### Reading a table of lattice parameter c and mean nearest-neighbour distance for crystals of the NiAs type that contain nitrogen

We calculated the lattice parameter c and mean nearest-neighbour distance of 7 crystals of the NiAs type that contain nitrogen with PET-OMat-S, running the calculations in UPET 0.3.1. The table gathers the results. Note the difference in origin: the mean atomic mass follows from the formula, not from the calculations.

| crystal | c (Å) | mean atomic mass (u) | mean nearest-neighbour distance (Å) |
|---|---|---|---|
| InN | 5.7140 | 64.4 | 2.38 |
| GaN | 5.1176 | 41.9 | 2.16 |
| TiN | 5.1311 | 30.9 | 2.13 |
| AlN | 4.8898 | 20.5 | 2.05 |
| MnN | 4.8886 | 34.5 | 2.03 |
| CrN | 5.1216 | 33.0 | 2.03 |
| FeN | 4.8429 | 34.9 | 2.00 |

- For lattice parameter c, the table runs from 4.8429 Å for FeN up to 5.7140 Å for InN.
- There is a tendency here, though not a strict law. A larger lattice parameter c generally goes with a larger mean nearest-neighbour distance.
- The trend breaks for CrN and AlN: CrN has a larger lattice parameter c (5.1216 Å, against 4.8898 Å for AlN), but the mean nearest-neighbour distance of CrN is smaller, at 2.03 Å against 2.05 Å.
- In AlN 4.8898 Å, GaN 5.1176 Å, InN 5.7140 Å, a single element is replaced by the next one down its group each time, and the lattice parameter c goes up with each replacement.